The table lists 11 zirconium-doped crystals with their distance to the site's neighbours, change in volume per atom, substitution energy and density of states near the Fermi level. All values were calculated with PBEsol in the unnamed code.

| crystal | crystal structure | defect | mean distance to neighbours (Å) | change in volume (%) | substitution energy (eV) | DOS within 0.4 eV of the Fermi level (states/eV per atom) |
|---|---|---|---|---|---|---|
| Ti3AlC | Pm-3m | Zr-doped, cell of 40 atoms | 2.1777 | 1.2 | 0.43 | 0.7 |
| HfTi3N4 | Cmmm | Zr-doped, cell of 32 atoms | 2.2146 | 1.6 | 0.16 | 0.4 |
| HfNbC2 | P4/mmm | Zr-doped, cell of 32 atoms | 2.2760 | 0.3 | 0.18 | 0.3 |
| HfN | rock salt | Zr-doped, cell of 54 atoms | 2.2821 | 0.1 | -0.15 | 0.3 |
| V7Co | Im-3m | Zr-doped, cell of 32 atoms | 2.6197 | 2.0 | 1.30 | 1.3 |
| TiVSi4 | Amm2 | Zr-doped, cell of 36 atoms | 2.6948 | 1.6 | 0.15 | 0.5 |
| TiIr3 | Cu3Au type | Zr-doped, cell of 32 atoms | 2.7620 | 1.0 | 0.12 | 0.7 |
| YB4 | P4/mbm | Zr-doped, cell of 40 atoms | 2.7748 | -1.1 | 0.95 | 0.1 |
| NbIr | P4/mmm | Zr-doped, cell of 32 atoms | 2.8557 | 0.7 | -0.31 | 0.8 |
| Sc4Ir7Si6 | Im-3m | Zr-doped, cell of 34 atoms | 2.8567 | 0.2 | 0.00 | 0.4 |
| TiAl | P4/mmm | Zr-doped, cell of 32 atoms | 2.8702 | 1.2 | 0.05 | 0.9 |

A trend is visible. Crystals with a larger change in volume per atom mostly show a higher density of states near the Fermi level. Not every pair follows this. Zr-doped HfTi3N4 has a change in volume per atom of 1.6 %, and Zr-doped NbIr one of 0.7 %. The density of states near the Fermi level of Zr-doped HfTi3N4 is lower, however, at 0.4 states/eV per atom compared with 0.8 states/eV per atom.

At the top of the range lies Zr-doped V7Co, with a change in volume per atom of 2.0 %. At the bottom lies Zr-doped YB4, with -1.1 %. The 5 crystals that contain titanium have a mean change in volume per atom of 1.3 %. For the others, the mean is 0.4 %. The defects are neutral. Their energies refer to atoms exchanged with the pure elements.